A table of mean nearest-neighbour distance, work function and surface energy for films with (110) faces

We start with a table of 9 films with (110) faces. Its columns show the mean nearest-neighbour distance, work function and surface energy, each calculated with the unnamed plane-wave code at the r2SCAN level.

| crystal | crystal structure | film | mean nearest-neighbour distance (Å) | work function (eV) | surface energy (J/m²) |
|---|---|---|---|---|---|
| Na3Bi(110) | Fm-3m | 8.1 Å | 3.16 | 3.6 | 0.433 |
| Au(110) | fcc | 17.2 Å | 2.86 | 5.0 | 1.096 |
| CeS(110) | rock salt | 10.1 Å | 2.80 | 2.3 | 1.335 |
| ZrOs(110) | CsCl type | 9.3 Å | 2.76 | 4.4 | 2.564 |
| YPtSb(110) | half-Heusler | 9.2 Å | 2.76 | 3.6 | 1.236 |
| MgNi2Sn(110) | Heusler | 8.6 Å | 2.57 | 4.1 | 1.089 |
| TaAlCu2(110) | P4/mmm | 6.1 Å | 2.54 | 4.4 | 2.007 |
| TiAlCu2(110) | P4mm | 8.3 Å | 2.48 | 4.3 | 1.724 |
| TaC(110) | rock salt | 11.0 Å | 2.17 | 4.0 | 3.454 |

The largest work function in this table is that of Au(110), 5.0 eV, while the smallest is that of CeS(110), 2.3 eV. Sorting the table by work function does not put the surface energy into any recognisable order.